## Table of maximum atomic spin moment and maximum gap near the Fermi level for point defects in crystals that contain oxygen

Listed here are 9 point defects in crystals that contain oxygen, each with its maximum atomic spin moment and maximum gap near the Fermi level as calculated in the unnamed plane-wave code at the PBEsol0 level. Structure relaxation was done separately with PBEsol before the calculations shown here.

```
crystal,crystal structure,defect,max. spin moment of an atom (μB),max. gap near the Fermi level (eV)
Zr2HfTiO8,C222,"Zr vacancy, cell of 35 atoms",0.9,1.9
ZnGa2O4,spinel,"Cu-doped, cell of 28 atoms",0.6,2.1
SnSiO4,P2,"Sn vacancy (site 1 of 2), cell of 35 atoms",0.4,2.2
Al2GaInO6,Cm,"Hg-doped, cell of 40 atoms",0.3,2.5
ScFeO3,R32,"Sc vacancy, cell of 39 atoms",4.0,2.8
ScGa2InO6,R3,"In vacancy, cell of 39 atoms",0.6,3.0
ZrHfSiGeO8,I-4,"Ta-doped, cell of 48 atoms",0.4,4.0
NaLiNb2O6,R3,"F-doped, cell of 40 atoms",0.2,4.5
Mg3MnO4,C2/m,"Mg-on-Mn antisite, cell of 32 atoms",4.2,4.5
```

Looking at the maximum atomic spin moment, the values span from 0.2 μB for F-doped NaLiNb2O6 to 4.2 μB for the Mg-on-Mn antisite in Mg3MnO4. No clear trend links the maximum gap near the Fermi level to the maximum atomic spin moment in the data shown here.